Listed below are the surface energy and mean nearest-neighbour distance of 6 films that contain silicon, as obtained from calculations at the SevenNet-0 level with SevenNet.

| crystal | crystal structure | film | surface energy (J/m²) | mean nearest-neighbour distance (Å) |
|---|---|---|---|---|
| YFe2Si2(100) | I4/mmm | 7.8 Å | 1.809 | 2.3786 |
| Ni2SiGe(100) | P2_1 | 13.7 Å | 0.313 | 2.3567 |
| Sc2Pt3Si2(010) | Pbam | 8.7 Å | 1.261 | 2.5337 |
| NiSi(001) | Pnma | 5.6 Å | 1.374 | 2.2551 |
| LaIrSi3(100) | I4mm | 4.3 Å | 1.045 | 2.5551 |
| SnSiO4(010) | Cmmm | 6.4 Å | 0.890 | 1.8697 |

The data do not indicate a systematic dependence of the mean nearest-neighbour distance on the surface energy. With a surface energy of 1.809 J/m², YFe2Si2(100) stands at the top of the set. Ni2SiGe(100) stands at the bottom, with 0.313 J/m².